Crystals that contain sulfur: maximum atomic spin moment, density of states near the Fermi level and degree of spin polarisation near the Fermi level

Listed are 12 crystals that contain sulfur and their maximum atomic spin moment, density of states near the Fermi level and degree of spin polarisation near the Fermi level. The calculations used LDA (VWN) and were carried out in FLEUR. The crystal structures were relaxed beforehand with PBE+D3(BJ). The mean atomic mass is taken from the formula of each crystal. It is not a result of the calculations.

```
crystal   structure  max. spin moment of an atom (μB)  mean atomic mass (u)  DOS within 0.2 eV of the Fermi level (states/eV per atom)  degree of spin polarisation (%)
VSnSe2S2       P3m1                              1.07                 65.29                                                        0.4                               70
HfVSe2S2      P-3m1                              1.06                 75.25                                                        0.4                               58
VWSe2S2       P-6m2                              0.47                 76.14                                                        0.4                                4
VPtS4          P2/m                              1.00                 62.38                                                        0.4                               72
VPtSe2S2       P2/m                              1.11                 78.01                                                        0.5                               66
VPtSe2S2      P-3m1                              1.22                 78.01                                                        0.5                               73
VSnS4          P2/m                              0.43                 49.65                                                        0.5                               24
TiVS4         P-3m1                              0.23                 37.84                                                        0.6                                3
TiVSeS3        P3m1                              0.29                 45.66                                                        0.6                               17
NbVS4         P-6m2                              0.55                 45.35                                                        0.8                               15
V2Se2S        P-3m1                              1.56                 58.38                                                        0.9                               54
VSeS          P-6m2                              0.17                 53.99                                                        1.0                                4
```

As a rule here, the degree of spin polarisation near the Fermi level is higher in crystals whose maximum atomic spin moment is larger. Not every crystal fits. V2Se2S has the larger maximum atomic spin moment (1.56 μB, against 1.00 μB for VPtS4) but the lower degree of spin polarisation near the Fermi level (54 %, against 72 %). Likewise, VWSe2S2 has a larger maximum atomic spin moment than TiVSeS3 (0.47 μB against 0.29 μB), while its degree of spin polarisation near the Fermi level is lower (4 % against 17 %). The mean maximum atomic spin moment is 1.11 μB for the 3 crystals that contain platinum and 0.65 μB for all others.